We use Quantum ESPRESSO to calculate, with PBE, the gap between filled and empty levels and maximum atomic spin moment of 9 point defects in crystals that contain chlorine. The table collects the results.

```
crystal,crystal structure,defect,gap between filled and empty levels (eV),max. spin moment of an atom (μB)
AlCl3,–,"Si-doped, sheet, cell of 32 atoms",0.45,0.3
FePCl,Pmn2_1,"Fe interstitial, cell of 25 atoms",0.26,1.4
LiPdClO6,P312,"H interstitial, cell of 28 atoms",0.13,0.1
LuBi2ClO4,P4/mmm,12.5% Ti,0.06,0.5
K3Mn2Cl7,I4/mmm,"K vacancy (12-fold site), cell of 23 atoms",0.00,4.2
NaAgCl2,P2/m,"Na vacancy (site 2 of 2), cell of 23 atoms",0.00,0.1
TiCl3,–,"25% Sn, sheet",0.08,0.7
Ca3PCl3,Pm-3m,"Ge-doped, cell of 28 atoms",0.00,0.3
TlCl,rock salt,"Te-doped, cell of 32 atoms",0.00,0.4
```

In this table, the maximum atomic spin moment and the gap between filled and empty levels show no clear relation.